Distance to the site's neighbours and change in volume per atom across point defects in crystals that contain indium

This covers 10 point defects in crystals that contain indium. For each one the table gives distance to the site's neighbours and change in volume per atom, calculated with r2SCAN in the unnamed code.

\begin{tabular}{lrrrr}
\hline
crystal & crystal structure & defect & mean distance to neighbours (Å) & change in volume (\%) \\
\hline
Ga2In3As5 & R3m & Ge-doped, cell of 30 atoms & 2.4958 & -0.44 \\
Zr2InC & P6\_3/mmc & Ge-doped, cell of 32 atoms & 3.2293 & -1.24 \\
GaInN2 & R3m & Ge-doped, cell of 28 atoms & 1.9300 & 0.72 \\
AlGa2In5Sb8 & Amm2 & 20\% Sn & 2.8768 & 1.76 \\
AlIn3P4 & P-42m & 25\% Se, −2.4\% biaxial strain in the (001) plane & 2.6626 & 4.15 \\
InGaZnO4 & R3m & Al-doped, cell of 49 atoms & 1.8130 & 0.09 \\
InPd3 & I4/mmm & Sn-doped, cell of 32 atoms & 2.8286 & 0.01 \\
InHgPSe & R3m & 7.69\% Ga & 2.4163 & -1.01 \\
CuInS2 & I-42d & 25\% Li & 2.4100 & -3.02 \\
AlInSbP & R3m & 25\% S & 2.6155 & 1.75 \\
\hline
\end{tabular}

Of all these crystals, Ge-doped Zr2InC has the largest distance to the site's neighbours and Al-doped InGaZnO4 the smallest. The values are 3.2293 Å and 1.8130 Å. There is no clear trend between distance to the site's neighbours and change in volume per atom in these crystals. The mean distance to the site's neighbours is 2.2789 Å for the 4 crystals that contain gallium. For all others it is 2.6937 Å.